# The density of states near the Fermi level and Fermi velocity of crystals that contain germanium from calculation

For 6 crystals that contain germanium, the table gives the density of states near the Fermi level and Fermi velocity as calculated with PW91 in GPAW. Prior to these calculations, the structures were relaxed with PBEsol. Unlike the other columns, the mean atomic mass follows directly from the formula.

```
crystal             mean atomic mass (u)  DOS within 0.2 eV of the Fermi level (states/eV per atom)  mean Fermi velocity (×10⁵ m/s)
TiTaGe2 (Cmmm)                     93.52                                                      0.507                            4.44
TiNbGe2 (Cmmm)                     71.51                                                      0.525                            4.12
CoGe (zinc blende)                 65.78                                                      0.609                            5.08
PdGeO2 (R-3m)                      52.76                                                      0.619                            2.49
TiVGe2 (Cmmm)                      61.02                                                      0.688                            3.17
CoGe (P6_3/mmc)                    65.78                                                      0.924                            3.29
```

A higher density of states near the Fermi level mostly goes with a lower mean atomic mass. Against this tendency, CoGe (P6_3/mmc) has a higher density of states near the Fermi level than PdGeO2 (0.924 states/eV per atom and 0.619 states/eV per atom) and still a higher mean atomic mass (65.78 u and 52.76 u). In the table, the highest density of states near the Fermi level belongs to CoGe (P6_3/mmc) (0.924 states/eV per atom) and the lowest density of states near the Fermi level to TiTaGe2 (0.507 states/eV per atom).